The table lists 7 crystals that contain tin together with their basal-plane product of resistivity and mean free path, basal-plane Drude plasma energy and density of states near the Fermi level, as calculated with r2SCAN in the unnamed plane-wave code. The crystal structures were relaxed beforehand with PBEsol. We did not calculate the mean atomic mass. It is simply worked out from the formula.

| crystal | basal-plane product of resistivity and mean free path (×10⁻¹⁶ Ω m²) | basal-plane Drude plasma energy (eV) | DOS within 0.2 eV of the Fermi level (states/eV per atom) | mean atomic mass (u) |
|---|---|---|---|---|
| In5Sn (R32) | 7.666 | 9.67 | 0.45 | 115 |
| AgSn3 (P-6m2) | 8.492 | 8.64 | 0.44 | 116 |
| InAuPd2Sn2 (P-3m1) | 9.652 | 7.20 | 0.36 | 127 |
| PtSnO2 (R-3m) | 10.379 | 5.40 | 0.35 | 86 |
| Au5Sn (R32) | 11.014 | 6.93 | 0.26 | 184 |
| AgAuPd2Sn2 (P-3m1) | 12.413 | 6.81 | 0.26 | 126 |
| CaSn2Sb2 (P-3m1) | 18.130 | 3.75 | 0.54 | 104 |

Of the crystals in the table, CaSn2Sb2 has the largest basal-plane product of resistivity and mean free path, at 18.130 ×10⁻¹⁶ Ω m², and In5Sn the smallest, at 7.666 ×10⁻¹⁶ Ω m². As a rough rule here, the higher the basal-plane Drude plasma energy, the smaller the basal-plane product of resistivity and mean free path. Au5Sn and PtSnO2 go against this. The basal-plane Drude plasma energy of Au5Sn is higher (6.93 eV versus 5.40 eV), but its basal-plane product of resistivity and mean free path, 11.014 ×10⁻¹⁶ Ω m², is larger than the 10.379 ×10⁻¹⁶ Ω m² of PtSnO2.